Volume per atom, formation energy and density in crystals of space group C2/m

Below are 10 crystals of space group C2/m. For each, the volume per atom, formation energy and density are given. The values come from r2SCAN calculations in the unnamed code.

| crystal | volume per atom (Å³) | formation energy (eV/atom) | density (g/cm³) |
|---|---|---|---|
| WGeSn | 17.3 | 0.34 | 12.0 |
| MgBi2O6 | 13.7 | -1.20 | 7.3 |
| LuYSc8Ga2N12 | 11.6 | -1.75 | 5.6 |
| TiNb2N3 | 10.3 | -1.42 | 7.4 |
| NaLiGa8 | 19.1 | -0.17 | 5.1 |
| Hf2Ta5N7 | 10.9 | -1.25 | 14.8 |
| Zr3Ti4N7 | 10.7 | -1.89 | 6.3 |
| Sc3In2N5 | 11.9 | -1.25 | 6.1 |
| AlGa2Cu3S6 | 19.0 | -0.62 | 4.0 |
| Sn3Se2S | 26.3 | -0.40 | 5.7 |

The formation energy and the volume per atom tend to rise together. A higher formation energy usually comes with a larger volume per atom. Not every pair fits. For WGeSn the formation energy is 0.34 eV/atom and the volume per atom is 17.3 Å³. For Sn3Se2S they are -0.40 eV/atom and 26.3 Å³. The volume per atom of WGeSn is smaller, although its formation energy is higher. The mean volume per atom is 11.1 Å³ for the 5 crystals that contain nitrogen, and 19.1 Å³ for the rest. Sn3Se2S has the largest volume per atom in the table, 26.3 Å³. TiNb2N3 has the smallest volume per atom, 10.3 Å³.